**Crystals of space group P-6m2: computed mean nearest-neighbour distance, density and minimum direct gap**

Here are the calculated mean nearest-neighbour distance, density and minimum direct gap for 9 crystals of space group P-6m2, obtained with vdW-DF-C09 in SIESTA. The mean atomic mass in the table is not a calculated result. It follows from the formula.

| crystal | mean nearest-neighbour distance (Å) | mean atomic mass (u) | density (g/cm³) | minimum direct gap (eV) |
|---|---|---|---|---|
| MgIn2SiO6 | 1.926 | 37.80 | 5.39 | 0.43 |
| MgGa2SiO6 | 1.839 | 28.78 | 4.68 | 0.63 |
| Ga2SeS | 2.422 | 62.62 | 4.49 | 0.95 |
| WMoO4 | 2.037 | 57.30 | 8.43 | 1.29 |
| WMoSe4 | 2.549 | 99.28 | 8.16 | 1.33 |
| GeSiC2 | 1.841 | 31.18 | 3.52 | 1.36 |
| MgAl2SiO6 | 1.806 | 20.23 | 3.48 | 1.43 |
| Al2SeS | 2.402 | 41.25 | 2.95 | 2.35 |
| AlBN2 | 1.671 | 16.45 | 2.58 | 3.04 |

The mean nearest-neighbour distance is largest for WMoSe4 (2.549 Å) and smallest for AlBN2 (1.671 Å). Crystals with a larger mean nearest-neighbour distance mostly have a higher mean atomic mass as well, though not without exceptions. Compare Al2SeS with WMoO4: mean nearest-neighbour distance 2.402 Å against 2.037 Å, mean atomic mass 41.25 u against 57.30 u. The mean nearest-neighbour distance of Al2SeS is larger, and still its mean atomic mass is lower. With one element replaced by the next down its group, the mean nearest-neighbour distance rises throughout: MgAl2SiO6 1.806 Å, MgGa2SiO6 1.839 Å, MgIn2SiO6 1.926 Å.